11 crystals of space group C2 listed. Their effective electron mass and band gap were calculated with LDA, run in SIESTA 5.4.2. Crystal structures: relaxed with PBE first. The values here were calculated on those. Mean atomic mass was taken from the chemical formula. No calculation involved. The calculations say nothing about whether each crystal can be made. Some of them exist only on paper.

| crystal | mean atomic mass (u) | electron mass (mₑ) | band gap (eV) |
|---|---|---|---|
| SrAg4PbO4 | 79.0 | 0.7 | 1.8 |
| ZrSnSe2S2 | 72.0 | 0.7 | 0.9 |
| ScAlGa2In4N8 | 48.9 | 0.2 | 1.2 |
| SrCaZr2Nb4O16 | 39.1 | 1.1 | 3.0 |
| CdSi2SnO7 | 36.3 | 0.4 | 2.4 |
| HfSi4Ge2SnO16 | 33.8 | 0.8 | 3.6 |
| ZnSi2SnO7 | 32.0 | 0.4 | 2.8 |
| MgSi2SnO7 | 28.3 | 0.4 | 3.1 |
| Na6TaNbO16 | 27.8 | 1.6 | 2.4 |
| Si2GeO6 | 25.0 | 0.6 | 4.2 |
| Li6TaNbO16 | 23.8 | 0.9 | 2.0 |

No clear link between mean atomic mass and effective electron mass in this table. The effective electron mass of Na6TaNbO16 is the largest here, 1.6 mₑ. That of ScAlGa2In4N8 is the smallest, 0.2 mₑ. Of these crystals, 3 contain niobium. Their effective electron masses average 1.2 mₑ, against 0.5 mₑ for the others.